## Worked example: density and mean nearest-neighbour distance of crystals of two elements

Using LDA as implemented in GPAW 26.7.0, the density and mean nearest-neighbour distance were calculated for 14 crystals of two elements. The results are shown below. The mean atomic mass in the table is simply derived from the formula of each crystal.

```
crystal    structure  density (g/cm³)  mean nearest-neighbour distance (Å)  mean atomic mass (u)
PtS2          P6_3mc            7.972                               2.3651                    86
InAg          P6/mmm            8.683                               2.8242                   111
CdAg3         I4/mmm           10.905                               2.8611                   109
ZrCl     zinc blende            4.723                               2.4365                    63
CO2         P4_32_12            3.346                               1.3635                    15
Au2Cl3          R-3c            7.764                               2.5682                   100
NbH2        fluorite            6.996                               1.9413                    32
YC2           I4/mmm            4.781                               1.6640                    38
ScIn3     Cu3Au type            7.660                               3.1019                    97
CoP2            Pa-3            5.272                               2.2064                    40
Na2H       CdI2 type            1.350                               2.3963                    16
NaSn          P4/mmm            4.896                               3.1395                    71
ZrC      zinc blende            5.499                               2.1633                    52
NbGe2         I4/mmm            8.455                               2.7308                    79
```

Crystals with a higher mean atomic mass mostly have a higher density as well. Not every pair follows this. Although ZrCl has a higher mean atomic mass than NbH2 (63 u against 32 u), its density is lower (4.723 g/cm³ against 6.996 g/cm³).

The volume per atom of ZrCl is 22.27 Å³, compared with 7.51 Å³ for NbH2. This difference outweighs the heavier atoms of ZrCl, and it explains why ZrCl is the less dense crystal. A mean density of 4.542 g/cm³ is found for the 3 crystals that contain carbon, and one of 6.789 g/cm³ for the rest. The highest density in the table is that of CdAg3, at 10.905 g/cm³. At the other end stands Na2H, with 1.350 g/cm³.